For 11 crystals of four elements, the table shows the formation energy, elastic constant C11 and mean nearest-neighbour distance. These were obtained from PET-OMat-S calculations in UPET. The column with the mean atomic mass is not a computed result. It is derived from the formula.

```
crystal,mean atomic mass (u),formation energy (eV/atom),C11 (GPa),mean nearest-neighbour distance (Å)
Al2GaIn2Sb5 (R3m),96.2,-0.113,75,2.74
AlIn7Sb5As3 (P3m1),104.0,-0.138,68,2.74
CaMnSeS (R3m),51.5,-1.232,99,2.73
LiGaCuAu (F-43m),84.3,-0.303,82,2.66
TiNiIrRu (P4mm),100.0,-0.195,178,2.58
Al2In5As3P4 (R3m),69.8,-0.287,104,2.54
GaIn2Sb2N (P3m1),92.8,0.181,65,2.44
In4As2PN (P-42m),81.8,-0.058,86,2.41
Co2NiIrSi8 (R3m),49.5,-0.431,206,2.32
Ta3NbV2N6 (P-6),68.5,-1.054,470,2.06
InBPN (R3m),42.7,-0.194,223,1.82
```

Crystals with a higher elastic constant C11 mostly have a lower mean atomic mass. There are exceptions. The tendency fails for TiNiIrRu and LiGaCuAu. Of the two, TiNiIrRu has the higher elastic constant C11, with 178 GPa against 82 GPa. But the mean atomic mass of TiNiIrRu is higher: 100.0 u against 84.3 u. The elastic constant C11 is highest for Ta3NbV2N6, with 470 GPa. It is lowest for GaIn2Sb2N, with 65 GPa.

A calculated crystal is not necessarily one that can be made. These calculations do not decide this. Some of the crystals here are known only on paper.